Band gap and density of crystals of space group C2/c that contain oxygen: calculated values

I ran PBE calculations in SIESTA for 16 crystals of space group C2/c that contain oxygen, and the table gives their band gap and density. The mean atomic mass is fixed by the formula of each crystal, so it is not an output of the calculations.

```
crystal    mean atomic mass (u)  band gap (eV)  density (g/cm³)
Nb2O2F3                   39.26            0.0            4.958
VAg3O4                    54.82            0.9            6.086
Ba2HgO3                   87.21            1.3            7.203
SbAsO5                    39.53            1.5            4.627
SbPO5                     33.25            2.1            4.239
Ga2O3                     37.49            2.2            4.608
Li2TiO3                   18.29            2.5            3.424
TaAsO5                    47.98            3.0            5.625
NaVO3                     24.39            3.2            2.769
ScInSi2O7                 29.81            3.2            4.078
TiO2                      26.62            3.5            2.692
TaPO5                     41.70            3.5            5.290
Zr3HfO8                   48.35            4.0            6.957
Li2CO3                    12.31            4.9            2.015
NaScSi2O6                 22.01            5.0            3.127
NaAlSi2O6                 20.21            5.2            3.224
```

Crystals with a higher mean atomic mass mostly have a higher density as well. The tendency does not hold for TiO2 and Li2TiO3. With 26.62 u against 18.29 u, TiO2 has the higher mean atomic mass, but its density, 2.692 g/cm³, is lower than that of Li2TiO3, 3.424 g/cm³. Density is mean atomic mass over volume per atom, so TiO2 can be less dense than Li2TiO3 while having heavier atoms. Its atoms take up more room, 16.42 Å³ against 8.87 Å³. The highest density in the table belongs to Ba2HgO3 (7.203 g/cm³), the lowest to Li2CO3 (2.015 g/cm³).